The workflow computed band gaps for 7 crystals that contain indium. It used HSE06 as the method and PySCF 2.15.1 as the program. The results are collected in the following table. The calculations start from structures that had already been relaxed with PBE+D3(BJ). The mean atomic mass is fixed by the composition. The calculations play no part in it.

\begin{tabular}{lrrr}
\hline
crystal & structure & mean atomic mass (u) & band gap (eV) \\
\hline
InTe & P6\_3/mmc & 121 & 0.7 \\
In2TeSe & R3m & 109 & 0.5 \\
InSe & P-6m2 & 97 & 0.9 \\
In2SeS & P3m1 & 85 & 1.1 \\
In2SeS & P-3m1 & 85 & 1.2 \\
InS & C2/m & 73 & 1.4 \\
InAgCl4 & C2/m & 61 & 2.7 \\
\hline
\end{tabular}

For InAgCl4, the band gap is 2.7 eV. No other crystal in the table reaches this value. At the other end, In2TeSe has the smallest band gap, 0.5 eV. The data show an inverse tendency. A larger band gap generally comes with a lower mean atomic mass. The tendency does not hold for every pair. For InTe, the band gap is larger than for In2TeSe (0.7 eV and 0.5 eV), but the mean atomic mass is higher (121 u and 109 u). Averaged over the 4 crystals that contain selenium, the band gap is 0.9 eV. Averaged over the others, it is 1.6 eV.